### Calculated band gap and volume per atom of crystals with the half-Heusler structure that contain tellurium

GPAW 26.7.0 calculations at the PBE level gave the band gap and volume per atom of 6 crystals with the half-Heusler structure that contain tellurium shown in the table. The column of mean atomic mass is derived from the formula of each crystal rather than calculated.

```
crystal  band gap (eV)  volume per atom (Å³)  mean atomic mass (u)
ScCoTe           0.889                18.450                  77.2
ZrTeO            0.585                21.640                  78.3
MnCoTe           0.000                16.721                  80.5
RbKTe            2.011                49.840                  84.1
CeTeO            0.652                25.464                  94.6
LaCoTe           0.638                23.412                 108.5
```

Of all crystals in the table, RbKTe has the largest volume per atom, at 49.840 Å³. MnCoTe has the smallest, at 16.721 Å³. The band gap and the volume per atom tend to increase together: crystals with a larger band gap mostly have a larger volume per atom. The trend is broken by ScCoTe and LaCoTe. With 0.889 eV, ScCoTe has a larger band gap than LaCoTe with 0.638 eV, but the volume per atom of ScCoTe (18.450 Å³) is smaller than that of LaCoTe (23.412 Å³). The mean volume per atom is 19.528 Å³ for the 3 crystals that contain cobalt and 32.315 Å³ for all other crystals in the table.